## Crystals that contain silicon: density and volume per atom

Values: density and volume per atom of 18 crystals that contain silicon, obtained from LDA calculations run in CP2K. No calculation is needed for the mean atomic mass: the formula gives it.

```
crystal     structure  density (g/cm³)  volume per atom (Å³)  mean atomic mass (u)
SiC              Ama2              3.1                 10.78                 20.05
Ni4SiGe3           Pm              8.1                 12.37                 60.09
SiGe8C7          P3m1              5.6                 12.87                 43.33
Si2GeSn3N8         Pm              5.4                 13.05                 42.64
Ti5NiSi2B        Amm2              5.1                 13.09                 40.56
CoNiSi2Ge2       R-3m              6.6                 13.34                 53.18
SiS2        CdI2 type              3.0                 17.25                 30.74
SiSe2            Pa-3              5.4                 18.91                 62.01
CaSi2        I4_1/amd              2.7                 19.55                 32.08
AlSiS            R-3m              2.3                 20.57                 29.04
TiSi2SnS8       P-42m              3.1                 21.07                 39.94
Si3Ge            Fmm2              3.1                 21.20                 39.22
Si5Sn           P-3m1              3.3                 21.51                 43.19
Mg4SiSn        P4/mmm              2.9                 22.91                 40.67
Mg2SiGeAs4        I-4              4.0                 23.44                 56.13
Mg8SiPb3        Pm-3m              4.7                 24.67                 70.34
Si7Sn9             Cm              4.9                 26.59                 79.06
La2Y2Si3        P-6m2              4.3                 29.84                 77.13
```

The density is highest for Ni4SiGe3, at 8.1 g/cm³, and lowest for AlSiS, at 2.3 g/cm³. The mean atomic mass mostly rises with the density: a higher density tends to come with a higher mean atomic mass.

SiGe8C7 goes against this: its density is higher than that of La2Y2Si3 (5.6 g/cm³ against 4.3 g/cm³), yet its mean atomic mass is lower (43.33 u against 77.13 u). Although the atoms of La2Y2Si3 are heavier, its volume per atom of 29.84 Å³, against 12.87 Å³ for SiGe8C7, makes it the less dense of the two.

These calculations do not show whether all of these crystals can be made. Some exist only on paper.